Below are 11 crystals of space group Pm that contain silicon. For each, the table gives Young's modulus, bulk modulus, volume per atom and Debye temperature, calculated with MACE-MPA-0 in MACE 0.3.16.

| crystal | Young's modulus (GPa) | bulk modulus (GPa) | volume per atom (Å³) | elastic Debye temperature (K) |
|---|---|---|---|---|
| Ni2Pt2Si3Ge | 172.8 | 160 | 14.17 | 360.77 |
| ZnSiH2O4 | 189.7 | 108 | 7.80 | 713.91 |
| ZrSi3Ge2N8 | 111.7 | 167 | 12.26 | 452.89 |
| NiAu2PdSi4 | 90.3 | 120 | 15.13 | 256.48 |
| CoPd3Si2Ge2 | 145.3 | 138 | 14.70 | 352.62 |
| TiPt7Si8 | 170.4 | 179 | 15.23 | 321.72 |
| Ni3IrSi4 | 194.3 | 169 | 12.77 | 439.05 |
| Si3Sn3N8 | 138.6 | 137 | 13.64 | 459.91 |
| Pd3PtSi3Ge | 149.8 | 144 | 15.23 | 334.44 |
| BaZrAl4SiGe3 | 74.5 | 66 | 21.70 | 301.36 |
| Ni4SiSn3 | 90.5 | 98 | 15.74 | 270.81 |

BaZrAl4SiGe3 has the largest volume per atom in the table, at 21.70 Å³. ZnSiH2O4 has the smallest volume per atom, at 7.80 Å³. Debye temperature and volume per atom tend to move in opposite directions. Where the Debye temperature is higher, the volume per atom is mostly smaller. One exception is BaZrAl4SiGe3 compared with NiAu2PdSi4. The Debye temperature of BaZrAl4SiGe3 is higher (301.36 K against 256.48 K). Its volume per atom, 21.70 Å³, is still larger than the 15.13 Å³ of NiAu2PdSi4.

These results say nothing about whether the crystals can all be made. Some are known only on paper.